Computed densities of states near the Fermi level for a set of crystals of two elements

For 16 crystals of two elements, the densities of states near the Fermi level were computed with WC. The program used was FLEUR MaX-R8.1. The table summarises the results. All structures had been relaxed beforehand, using PBEsol. The mean atomic mass given in the table is not a result of the calculations. It follows directly from the chemical formula.

| crystal | structure | mean atomic mass (u) | DOS within 0.2 eV of the Fermi level (states/eV per atom) |
|---|---|---|---|
| LaSi | Pnma | 83.50 | 0.90 |
| HfSi2 | Fddd | 78.22 | 0.31 |
| Pd2Ge | P6_3/mmc | 95.16 | 0.52 |
| NiBi2 | P31m | 158.88 | 0.43 |
| CaSi | Cmcm | 34.08 | 0.46 |
| TaPd3 | I4/mmm | 125.05 | 0.36 |
| Hf2Si | I4/mcm | 128.35 | 0.41 |
| NiCu4 | R-3m | 62.58 | 0.47 |
| ZrV2 | cubic Laves | 64.37 | 1.86 |
| Cu3Rh | Cmme | 73.39 | 0.71 |
| RhRu2 | Cmcm | 101.68 | 0.82 |
| AlB2 | P6/mmm | 16.20 | 0.12 |
| Al7Cu | Pmmm | 31.55 | 0.39 |
| HfB2 | P6/mmm | 66.70 | 0.10 |
| TiAl2 | Cmmm | 33.94 | 0.43 |
| ZnPt | P2_13 | 130.23 | 0.40 |

Among these crystals, the density of states near the Fermi level is highest for ZrV2 and lowest for HfB2, with values of 1.86 states/eV per atom and 0.10 states/eV per atom respectively. In this table, mean atomic mass and density of states near the Fermi level show no clear relation to each other.